### Crystals of space group P3m1 and their calculated mean nearest-neighbour distance, shear modulus and Debye temperature

Collected here are the mean nearest-neighbour distance, shear modulus and Debye temperature of 14 crystals of space group P3m1. None of the values is taken from experiment, since each was obtained in a PBEsol calculation with VASP.

\begin{tabular}{lrrr}
\hline
crystal & mean nearest-neighbour distance (Å) & shear modulus (GPa) & elastic Debye temperature (K) \\
\hline
Cd2TeSe & 2.683 & 14 & 166.64 \\
Cd3Hg3Se5S & 2.621 & 14 & 161.65 \\
MgCdHgS3 & 2.491 & 17 & 214.54 \\
MgZn2Te3 & 2.651 & 18 & 205.43 \\
In6Sb2AsP3 & 2.607 & 24 & 230.80 \\
AlGaIn2As4 & 2.504 & 31 & 276.61 \\
Al3Sb2P & 2.516 & 32 & 326.25 \\
Zn3BeS4 & 2.236 & 38 & 396.78 \\
ZnBeS2 & 2.156 & 44 & 465.65 \\
ZrHfAsC & 2.421 & 47 & 300.33 \\
Al2BP3 & 2.168 & 55 & 598.39 \\
Si7C & 2.179 & 59 & 620.80 \\
AlGa3P2N2 & 2.049 & 60 & 490.28 \\
TiSi3C4 & 1.901 & 91 & 774.12 \\
\hline
\end{tabular}

The calculated mean nearest-neighbour distance reaches its largest value for Cd2TeSe, namely 2.683 Å, and its smallest for TiSi3C4, namely 1.901 Å. Crystals with a higher Debye temperature tend to have a smaller mean nearest-neighbour distance, although the trend is not strict. Not all crystals follow the trend, as Al3Sb2P and MgCdHgS3 show. The Debye temperature is higher for Al3Sb2P (326.25 K versus 214.54 K), but the mean nearest-neighbour distance of Al3Sb2P, 2.516 Å, is larger than that of MgCdHgS3, 2.491 Å.